**Summary of mean nearest-neighbour distance and density of states near the Fermi level for crystals that contain titanium**

This memo collects calculated mean nearest-neighbour distance and density of states near the Fermi level for 8 crystals that contain titanium. The calculations were run with optB88-vdW in SIESTA 5.4.2.

```
crystal,structure,mean nearest-neighbour distance (Å),DOS within 0.2 eV of the Fermi level (states/eV per atom)
Ti5Nb,Pmmm,2.85,1.76
TiPt,CsCl type,2.75,1.49
TiTaMo2,P2/m,2.72,1.17
TiMo,Cmmm,2.67,1.19
ZrTi2NbSi4,Cmmm,2.64,0.58
TiAlCu2,P4mm,2.56,0.63
LiTiS2,R-3m,2.51,0.58
Sr2TiBiO6,P4/mmm,2.19,0.11
```

The mean nearest-neighbour distance ranges from 2.19 Å for Sr2TiBiO6 to 2.85 Å for Ti5Nb. The density of states near the Fermi level and the mean nearest-neighbour distance mostly move in the same direction. A crystal with a higher density of states near the Fermi level usually also has a larger mean nearest-neighbour distance. Compare TiMo and TiTaMo2: the density of states near the Fermi level is higher for TiMo (1.19 states/eV per atom as opposed to 1.17 states/eV per atom), yet the mean nearest-neighbour distance of TiMo is smaller, at 2.67 Å against 2.72 Å.